The band gaps given here for 11 crystals that contain indium came from TPSS calculations run in VASP. Before these calculations, all structures were relaxed with PBEsol. The mean atomic mass was worked out from the formula and was not part of the computed results.

| crystal | band gap (eV) | mean atomic mass (u) |
|---|---|---|
| Al2Ga2InP5 (Pm) | 1.4 | 46 |
| In5BP2N4 (P3m1) | 0.0 | 59 |
| In4As3N (Pm-3m) | 0.0 | 87 |
| AlIn2N3 (P-3m1) | 1.2 | 50 |
| Ga2InP3 (P3m1) | 0.9 | 58 |
| In2O3 (R-3c) | 1.3 | 56 |
| Y3ScGaInN6 (Cm) | 0.9 | 48 |
| InBSbP (R3m) | 0.5 | 70 |
| YInN2 (R-3m) | 1.7 | 58 |
| AlGa2In2As5 (P1) | 0.6 | 77 |
| GaIn2Sb2As (C2/m) | 0.0 | 103 |

Where the band gap was larger, the mean atomic mass was mostly lower. An example that did not follow was YInN2 against Y3ScGaInN6. The band gap was 1.7 eV for YInN2 and 0.9 eV for Y3ScGaInN6, yet the mean atomic mass of YInN2 (58 u) was higher than that of Y3ScGaInN6 (48 u). The 3 crystals that contain arsenic had a mean band gap of 0.2 eV, the others one of 1.0 eV.